## Table of density and volume per atom for crystals that contain indium

Below are density and volume per atom of 14 crystals that contain indium. All values were calculated in GPAW 26.7.0 with PBEsol.

| crystal | structure | density (g/cm³) | volume per atom (Å³) |
|---|---|---|---|
| MgIn2Te4 | I-4 | 5.30 | 34.2 |
| GaIn3Sb4 | P-43m | 5.71 | 32.8 |
| LiIn2AgTe4 | I-4 | 5.46 | 32.5 |
| AlIn2Sb3 | P3m1 | 5.29 | 32.5 |
| Rb2AlInSe4 | I-42m | 4.58 | 28.5 |
| InTlAsBr | Fmmm | 7.08 | 27.8 |
| AlIn7As8 | Pmm2 | 5.42 | 27.4 |
| InAuBi | half-Heusler | 11.10 | 26.0 |
| NaInSe2 | I4/mcm | 5.00 | 24.5 |
| LiInS2 | P3m1 | 3.43 | 22.5 |
| Al2In | P-3m1 | 4.77 | 19.6 |
| In2CuAg | P3m1 | 8.72 | 19.1 |
| LaYIn2O6 | P4/mmm | 6.69 | 13.7 |
| Al2GaInNi4 | Pmmm | 7.79 | 12.6 |

- No clear link between volume per atom and density appears in these data.
- Dividing the mean atomic mass in u by the volume per atom in Å³ and multiplying by 1.6605 gives the density in g/cm³.
- At 11.10 g/cm³, the density of InAuBi is the highest density in the table. At 3.43 g/cm³, that of LiInS2 is the lowest density.